Below are 10 crystals of space group I4/mmm that contain molybdenum with their elastic constant C13 and Poisson's ratio. All values come from MACE-MPA-0 calculations run in MACE 0.3.16.

| crystal | C13 (GPa) | Poisson's ratio |
|---|---|---|
| MoSi2 | 104.69 | 0.215 |
| Ta2MoSi6 | 104.70 | 0.226 |
| Rh8Mo | 211.36 | 0.277 |
| Ru2MoSi6 | 127.18 | 0.310 |
| MoSn2 | 75.63 | 0.316 |
| Pd8Mo | 147.94 | 0.330 |
| Zr2MoN3 | 165.36 | 0.332 |
| Ti2RuMo2 | 131.38 | 0.333 |
| TaMo2 | 214.08 | 0.339 |
| W2MoN3 | 255.62 | 0.396 |

Sorting by elastic constant C13 roughly sorts by Poisson's ratio too: a higher elastic constant C13 mostly goes with a higher Poisson's ratio. Rh8Mo goes against this tendency. Its elastic constant C13 is higher than that of Ti2RuMo2 (211.36 GPa against 131.38 GPa), yet its Poisson's ratio is lower (0.277 against 0.333). Likewise, Ta2MoSi6 has a higher elastic constant C13 than MoSn2 (104.70 GPa against 75.63 GPa) but a Poisson's ratio that is lower (0.226 against 0.316).